Calculations with MEAM in LAMMPS 22 Jul 2025 have given us the maximum zone-centre phonon frequency without LO shift, lattice parameter c and minimum optical phonon frequency of 9 crystals with the hcp structure, which are set out in the table below.

\begin{tabular}{lrrr}
\hline
crystal & max. phonon at Γ, no LO shift (cm⁻¹) & c (Å) & min. optical phonon at Γ (cm⁻¹) \\
\hline
Rh & 319.43 & 4.41 & 171.31 \\
Pd & 190.56 & 4.53 & 86.22 \\
Cu & 219.43 & 4.19 & 110.09 \\
Co & 268.70 & 4.08 & 157.40 \\
Ir & 274.97 & 4.45 & 144.26 \\
Ni & 308.55 & 4.09 & 156.48 \\
Li & 252.27 & 5.08 & 128.75 \\
Al & 295.77 & 4.80 & 119.66 \\
Y & 138.76 & 5.76 & 97.84 \\
\hline
\end{tabular}

The maximum zone-centre phonon frequency without LO shift ranges from 138.76 cm⁻¹ for Y up to 319.43 cm⁻¹ for Rh. On the whole, crystals with a higher maximum zone-centre phonon frequency without LO shift also tend to have a higher minimum optical phonon frequency, although the trend is not without exceptions. This tendency does not hold everywhere. Al has a higher maximum zone-centre phonon frequency without LO shift than Co (295.77 cm⁻¹ against 268.70 cm⁻¹), yet its minimum optical phonon frequency of 119.66 cm⁻¹ is lower than the 157.40 cm⁻¹ of Co.